Calculated values of formation energy and density for crystals that contain bromine

This table collects our PBE results for the formation energy and density of 10 crystals that contain bromine. We run all calculations in GPAW.

```
crystal,formation energy (eV/atom),density (g/cm³)
Hg2SbBr (P3m1),-0.13,7.65
CsGeBr2Cl (Cm),-1.29,3.67
Ca2BiBr (P-6m2),-1.23,4.46
ZnTl2Br4 (P2_1),-0.99,5.17
HfBrCl (P4/nmm),-0.61,7.32
Cs2LiSbBr6 (Amm2),-1.37,3.82
K2OsBrF5 (I4mm),-2.02,3.89
CsRbSnBr4Cl2 (I-4m2),-1.41,3.68
Rb2CaZnBr6 (Fm-3m),-1.64,3.74
Na3BrCl2 (P-6m2),-1.74,2.46
```

We see density and formation energy move together in most rows: a crystal with a higher density usually has a higher formation energy. The tendency does not hold for K2OsBrF5 and CsGeBr2Cl. Although K2OsBrF5 has the higher density of the two, 3.89 g/cm³ against 3.67 g/cm³, its formation energy of -2.02 eV/atom is lower than the -1.29 eV/atom of CsGeBr2Cl. The formation energy is highest for Hg2SbBr, at -0.13 eV/atom, and lowest for K2OsBrF5, at -2.02 eV/atom.